### Density, mean nearest-neighbour distance and density of states near the Fermi level of crystals that contain oxygen

Calculations with PBE in CP2K give the density, mean nearest-neighbour distance and density of states near the Fermi level shown here. The set holds 10 crystals that contain oxygen.

| crystal | structure | density (g/cm³) | mean nearest-neighbour distance (Å) | DOS within 0.2 eV of the Fermi level (states/eV per atom) |
|---|---|---|---|---|
| InCuH2O2 | P-4m2 | 5.14 | 1.469 | 0.1 |
| Ca2TiNbO6 | P4/mmm | 4.20 | 2.116 | 0.2 |
| Sr2TiNbO6 | P4/mmm | 5.27 | 2.154 | 0.2 |
| YAgTeO | P3m1 | 5.98 | 2.414 | 0.3 |
| ZnCuO2 | P-4m2 | 5.47 | 1.994 | 0.4 |
| YTiO3 | cubic perovskite | 5.21 | 2.106 | 0.4 |
| Nb4P2O | P-6m2 | 6.68 | 2.286 | 0.5 |
| ZrO | rock salt | 7.27 | 2.305 | 0.5 |
| TiBiO3 | R-3c | 8.10 | 2.117 | 0.5 |
| CaIrSO2 | P4/mmm | 6.34 | 2.229 | 0.7 |

Density of states near the Fermi level spans from 0.1 states/eV per atom for InCuH2O2 to 0.7 states/eV per atom for CaIrSO2. So CaIrSO2 has the highest density of states near the Fermi level and InCuH2O2 the lowest density of states near the Fermi level. Crystals with a higher density of states near the Fermi level mostly have a higher density as well. The trend is not strict. One exception is CaIrSO2 compared with ZrO. The density of states near the Fermi level of CaIrSO2 is higher (0.7 states/eV per atom against 0.5 states/eV per atom). Its density, 6.34 g/cm³, is still lower than the 7.27 g/cm³ of ZrO.